Here we gather the calculated mean nearest-neighbour distance and lattice parameter b of 9 crystals of space group P1 that contain carbon. Every value was obtained with PBE using GPAW.

| crystal | mean nearest-neighbour distance (Å) | b (Å) |
|---|---|---|
| SiGeC2O8 | 1.477 | 6.291 |
| Si3GeC2S2O2 | 1.813 | 5.684 |
| Si10GeSnC8 | 1.867 | 5.726 |
| SiGe3C2S2O2 | 1.882 | 5.800 |
| Al5Ga7C3 | 2.094 | 7.349 |
| Si16GeC3 | 2.117 | 7.270 |
| Si8GeC | 2.167 | 7.486 |
| Si16Ge3C | 2.261 | 7.650 |
| Si10GeSn8C | 2.377 | 7.122 |

On the whole, the lattice parameter b and the mean nearest-neighbour distance rise together: where the lattice parameter b is larger, the mean nearest-neighbour distance is mostly larger too, with some exceptions. Compare SiGeC2O8 with Si10GeSnC8: SiGeC2O8 has the larger lattice parameter b, 6.291 Å against 5.726 Å, while its mean nearest-neighbour distance of 1.477 Å is smaller than the 1.867 Å of Si10GeSnC8. Averaged over the 3 crystals that contain oxygen, the lattice parameter b comes to 5.925 Å. The remaining crystals give a mean of 7.101 Å. The lattice parameter b ranges from 5.684 Å for Si3GeC2S2O2 up to 7.650 Å for Si16Ge3C, so these two crystals mark the smallest and the largest lattice parameter b in the table.